This table collects 11 crystals that contain silicon together with their minimum direct gap and effective electron mass. The values come from calculations with PBE+D3, run in GPAW 26.7.0. Before these calculations, the crystal structures had been relaxed with a different method, PBEsol. You do not need a calculation for the mean atomic mass: it comes straight from the formula.

```
crystal,mean atomic mass (u),minimum direct gap (eV),electron mass (mₑ)
ZnSiN2 (P3m1),30,0.77,0.2
SiSnSe4 (C2),77,1.01,0.4
SiSnS4 (C2),46,1.67,0.7
Si3N2O3 (Cmc2_1),20,3.30,0.6
Si3SnO8 (C2),28,3.59,0.8
Si3GeO8 (C2/m),24,3.92,0.4
Si3N4 (P6_3/m),20,4.44,0.5
Si3N4 (P31c),20,4.78,0.7
Si3GeO8 (C2),24,4.85,0.6
Si2N2O (Cmc2_1),20,5.07,0.5
Si3CO8 (C2),19,6.04,0.6
```

Of all the crystals in the table, Si3CO8 has the largest minimum direct gap, 6.04 eV, and ZnSiN2 has the smallest, 0.77 eV. As a general tendency, the mean atomic mass is lower where the minimum direct gap is larger. The trend is not followed by Si3GeO8 (C2) and Si3N2O3. The minimum direct gap of Si3GeO8 (C2) is larger (4.85 eV, against 3.30 eV for Si3N2O3), while the mean atomic mass of Si3GeO8 (C2), at 24 u, is higher than the 20 u of Si3N2O3.